Silicon interstitials and their maximum shift of a host atom and density of states near the Fermi level

VASP 6.6.1 was used with PBEsol for all entries. The table holds maximum shift of a host atom and density of states near the Fermi level. It covers 20 silicon interstitials.

| crystal | crystal structure | defect | max. shift of a host atom (Å) | DOS within 0.4 eV of the Fermi level (states/eV per atom) |
|---|---|---|---|---|
| Y3Si2I | P-3m1 | Si interstitial, cell of 25 atoms | 2.30 | 0.351 |
| CoNi3Si8 | Cmmm | Si interstitial, cell of 25 atoms | 0.26 | 0.293 |
| NiSi2 | fluorite | Si interstitial, cell of 25 atoms | 0.32 | 0.329 |
| HfTaSi2 | R-3m | Si interstitial, cell of 29 atoms | 0.94 | 0.487 |
| FePtSi4 | R-3m | Si interstitial, cell of 25 atoms | 0.34 | 0.321 |
| BaPtSi3 | I4mm | Si interstitial, cell of 26 atoms | 0.68 | 0.315 |
| CaSi2 | R-3m | Si interstitial, cell of 25 atoms | 2.09 | 0.261 |
| WSiC2 | P6_3mc | Si interstitial, cell of 33 atoms | 0.71 | 0.354 |
| Pt2MoSi3 | Pmc2_1 | Si interstitial, cell of 25 atoms | 1.82 | 0.349 |
| Sr2Cu2SiGe | Pmm2 | Si interstitial, cell of 25 atoms | 2.69 | 0.468 |
| Si3Sn2C | P3m1 | Si interstitial, cell of 25 atoms | 1.59 | 0.257 |
| LaRhSi3 | I4mm | Si interstitial, cell of 26 atoms | 1.06 | 0.356 |
| ZrSi | Cmcm | Si interstitial, cell of 25 atoms | 0.45 | 0.356 |
| Hf2PtIrSi2 | Pmc2_1 | Si interstitial, cell of 25 atoms | 0.41 | 0.332 |
| HfTi3Si4 | Pm | Si interstitial, cell of 33 atoms | 0.31 | 0.433 |
| Pt2Si | I4/mmm | Si interstitial, cell of 25 atoms | 0.14 | 0.384 |
| Si | I4_1/amd | Si interstitial, cell of 33 atoms | 0.55 | 0.354 |
| Co3NiSi8 | Cmmm | Si interstitial, cell of 25 atoms | 1.92 | 0.246 |
| PdPtSi2 | P2_1/m | Si interstitial, cell of 33 atoms | 0.47 | 0.309 |
| CoSi2 | fluorite | Si interstitial, cell of 25 atoms | 1.94 | 0.215 |

In this set, the maximum shift of a host atom does not follow the density of states near the Fermi level in any clear way. Split the table into two groups. The 3 crystals that contain cobalt have a mean density of states near the Fermi level of 0.251 states/eV per atom. The rest average 0.354 states/eV per atom.